The mean nearest-neighbour distance and formation energy of 10 crystals of three elements appear in the table that follows. They come from calculations with PET-OMAD-S, carried out in UPET. The mean atomic mass column is obtained from the formula alone, not from the computed results.

| crystal | structure | mean atomic mass (u) | mean nearest-neighbour distance (Å) | formation energy (eV/atom) |
|---|---|---|---|---|
| SnPb3Se4 | R3m | 132.0 | 2.95 | -0.51 |
| GePb3Se4 | P4/mmm | 126.3 | 2.92 | -0.42 |
| Zr4ZnPt | C2/m | 104.2 | 2.87 | -0.46 |
| RbAg3Cl4 | Pm-3m | 68.9 | 2.86 | -0.67 |
| SrAl2Ga2 | Imm2 | 56.2 | 2.72 | -0.34 |
| Zr3Ti5Si8 | Pmm2 | 46.1 | 2.64 | -0.61 |
| Si6GeSn | P-42m | 45.0 | 2.40 | 0.07 |
| YSc2N3 | P2/m | 36.8 | 2.28 | -1.96 |
| Ti4AlC3 | P6_3/mmc | 31.8 | 2.19 | -0.86 |
| Al4SiC2 | R-3m | 22.9 | 2.04 | 0.02 |

At one end of the range of mean nearest-neighbour distances stands SnPb3Se4, with 2.95 Å. At the other end is Al4SiC2, with 2.04 Å. If the table is ranked by mean nearest-neighbour distance, the crystals stand in precisely the order they take when ranked by mean atomic mass.